Here we compare 16 crystals of the CsCl type by their density of states near the Fermi level and Fermi velocity. Every value comes from an LDA+SOC calculation in Elk. We take the structures as relaxed with PBEsol and do not relax them again.

| crystal | DOS within 0.2 eV of the Fermi level (states/eV per atom) | mean Fermi velocity (×10⁵ m/s) |
|---|---|---|
| CdAu | 0.24 | 14.902 |
| AlPt | 0.34 | 9.255 |
| AlNi | 0.41 | 7.136 |
| AlRu | 0.76 | 5.640 |
| HfRh | 0.90 | 5.522 |
| YRh | 0.52 | 4.720 |
| ZnNi | 0.57 | 4.605 |
| ZrNi | 1.12 | 4.438 |
| TiNi | 1.38 | 3.447 |
| ThLa | 2.11 | 3.246 |
| ThY | 1.64 | 3.236 |
| AlCo | 0.41 | 2.976 |
| YZn | 1.19 | 2.769 |
| MnNi | 0.86 | 2.756 |
| ThGd | 2.27 | 2.470 |
| ThDy | 5.59 | 0.985 |

The Fermi velocity ranges from 0.985 ×10⁵ m/s for ThDy up to 14.902 ×10⁵ m/s for CdAu. Where the Fermi velocity is higher, the density of states near the Fermi level tends to be lower. Compare HfRh with AlCo. The Fermi velocity is higher for HfRh, 5.522 ×10⁵ m/s against 2.976 ×10⁵ m/s, and still the density of states near the Fermi level of HfRh is higher: 0.90 states/eV per atom against 0.41 states/eV per atom. The 4 crystals that contain thorium have a mean Fermi velocity of 2.484 ×10⁵ m/s, while the others average 5.681 ×10⁵ m/s.